Calculations with the unnamed plane-wave code at the r2SCAN level furnish the substitution energy, change in volume per atom and gap between filled and empty levels of the 12 point defects in crystals that contain titanium collected in the following table.

| crystal | crystal structure | defect | substitution energy (eV) | change in volume (%) | gap between filled and empty levels (eV) |
|---|---|---|---|---|---|
| TiZnO3 | R3c | Cd-doped, cell of 40 atoms | 0.894 | 1.52 | 3.268 |
| Ba2ZrTiO6 | Fm-3m | Hf-doped, cell of 40 atoms | −0.231 | −0.24 | 2.827 |
| Sr2TiO4 | I4/mmm | Se-doped, cell of 35 atoms | 6.287 | 6.47 | 1.882 |
| MgTi2O5 | Cmcm | P-doped, cell of 48 atoms | 8.013 | 3.15 | 1.389 |
| Sr2Ti3O8 | C2/m | In-doped, cell of 26 atoms | 7.103 | 3.61 | 0.900 |
| TiAl2O5 | Cmcm | Zn-doped, cell of 48 atoms | 6.355 | 1.25 | 0.318 |
| Ti3Pb2O8 | C2/m | Ga-doped, cell of 26 atoms | 0.460 | −0.73 | 0.227 |
| BaTiO3 | R3m | H-doped, cell of 35 atoms | 4.374 | −1.51 | 0.000 |
| Ti3PbO7 | P2_1/m | Sb-doped, cell of 44 atoms | 1.283 | −0.81 | 0.000 |
| TiS2 | Fd-3m | Ta-doped, cell of 48 atoms | 0.596 | 0.24 | 0.000 |
| TiNiO3 | R-3 | Cr-doped, cell of 40 atoms | −1.550 | 0.06 | 0.000 |
| ZrTi2Pb3O9 | Cmm2 | Al-doped, cell of 30 atoms | 3.067 | −1.17 | 0.000 |

If one separates the 3 crystals that contain lead from the others, the mean gap between filled and empty levels is 0.076 eV in the first group and 1.176 eV in the second. In most cases, the crystal with the larger gap between filled and empty levels of a given pair is also the one with the larger change in volume per atom. The tendency does not hold for Hf-doped Ba2ZrTiO6 and In-doped Sr2Ti3O8. Although the gap between filled and empty levels of Hf-doped Ba2ZrTiO6 is larger (2.827 eV as against 0.900 eV), its change in volume per atom of −0.24 % is smaller than the 3.61 % of In-doped Sr2Ti3O8. A similar departure is seen for Ga-doped Ti3Pb2O8 relative to Ta-doped TiS2: with a gap between filled and empty levels of 0.227 eV against 0.000 eV, Ga-doped Ti3Pb2O8 has the larger value, and yet its change in volume per atom is smaller, −0.73 % compared with 0.24 % for Ta-doped TiS2.